Crystals of three elements: shear modulus, density and Debye temperature

What follows are the calculated shear modulus, density and Debye temperature of 14 crystals of three elements. The method was PET-MAD-S 1.6+D3(BJ), and the program was UPET 0.3.1.

| crystal | shear modulus (GPa) | density (g/cm³) | elastic Debye temperature (K) |
|---|---|---|---|
| Cd2SeS (P-4m2) | 14.30 | 5.2 | 186.08 |
| PbTiO3 (P4mm) | 49.17 | 8.0 | 352.33 |
| Al5Sb2P3 (R3m) | 37.15 | 3.3 | 386.29 |
| Cd4Te3Se (P-43m) | 12.85 | 5.7 | 156.47 |
| Y2Sc5N7 (C2/m) | 151.06 | 4.9 | 791.94 |
| GaInAs2 (Amm2) | 32.59 | 5.5 | 274.77 |
| LiBiI4 (Imma) | 8.18 | 5.4 | 122.16 |
| Al4As3P (Pmm2) | 42.04 | 3.4 | 413.19 |
| CaMoN2 (P6_3/mmc) | 160.51 | 6.1 | 754.69 |
| Al5InP6 (C222) | 43.76 | 2.9 | 468.75 |
| Al4SbAs3 (Amm2) | 35.92 | 3.9 | 347.31 |
| Al2CS (P3m1) | 66.47 | 2.7 | 662.82 |
| TaNbSb2 (Imm2) | 55.83 | 10.2 | 281.68 |
| LiAsH6 (R-3) | 12.02 | 2.1 | 381.70 |

- Look down the table, and a pattern appears. A higher shear modulus generally goes with a higher Debye temperature.
- TaNbSb2 and Al5Sb2P3 go against this tendency. TaNbSb2 has the higher shear modulus, 55.83 GPa against 37.15 GPa. Yet its Debye temperature is lower, 281.68 K against 386.29 K.
- A similar case involves GaInAs2 and LiAsH6. Here GaInAs2 has the higher shear modulus of the two, 32.59 GPa compared with 12.02 GPa. But its Debye temperature, 274.77 K, is lower than the 381.70 K found for LiAsH6.
- Of all the crystals here, CaMoN2 has the highest shear modulus, at 160.51 GPa. LiBiI4 has the lowest, at 8.18 GPa.